Calculated Debye temperature, lattice parameter a, density and Poisson's ratio for crystals with the rock-salt structure

Using the unnamed code with rVV10, the Debye temperature, lattice parameter a, density and Poisson's ratio were calculated for 8 crystals with the rock-salt structure, and the results are collected in the table below.

```json
[
  {"crystal": "GeSe", "elastic Debye temperature (K)": 321, "a (Å)": 5.7371, "density (g/cm³)": 5.33, "Poisson's ratio": 0.20},
  {"crystal": "CdTe", "elastic Debye temperature (K)": 180, "a (Å)": 6.1613, "density (g/cm³)": 6.82, "Poisson's ratio": 0.32},
  {"crystal": "ZrN", "elastic Debye temperature (K)": 647, "a (Å)": 4.6282, "density (g/cm³)": 7.05, "Poisson's ratio": 0.25},
  {"crystal": "GeS", "elastic Debye temperature (K)": 396, "a (Å)": 5.5080, "density (g/cm³)": 4.16, "Poisson's ratio": 0.20},
  {"crystal": "ThC", "elastic Debye temperature (K)": 326, "a (Å)": 5.3929, "density (g/cm³)": 10.34, "Poisson's ratio": 0.27},
  {"crystal": "TiN", "elastic Debye temperature (K)": 902, "a (Å)": 4.2748, "density (g/cm³)": 5.26, "Poisson's ratio": 0.23},
  {"crystal": "GeTe", "elastic Debye temperature (K)": 273, "a (Å)": 6.0937, "density (g/cm³)": 5.88, "Poisson's ratio": 0.18},
  {"crystal": "ThN", "elastic Debye temperature (K)": 351, "a (Å)": 5.2165, "density (g/cm³)": 11.51, "Poisson's ratio": 0.28}
]
```

Of the crystals in the table, CdTe has the highest Poisson's ratio, at 0.32, and GeTe has the lowest Poisson's ratio, at 0.18. As a rough trend, the density is higher for crystals whose Poisson's ratio is higher. An exception is CdTe: its Poisson's ratio is higher than that of ThC (0.32 against 0.27), yet its density is lower (6.82 g/cm³ against 10.34 g/cm³). A mean Poisson's ratio of 0.19 is found for the 3 crystals that contain germanium, while the other crystals have a mean of 0.27.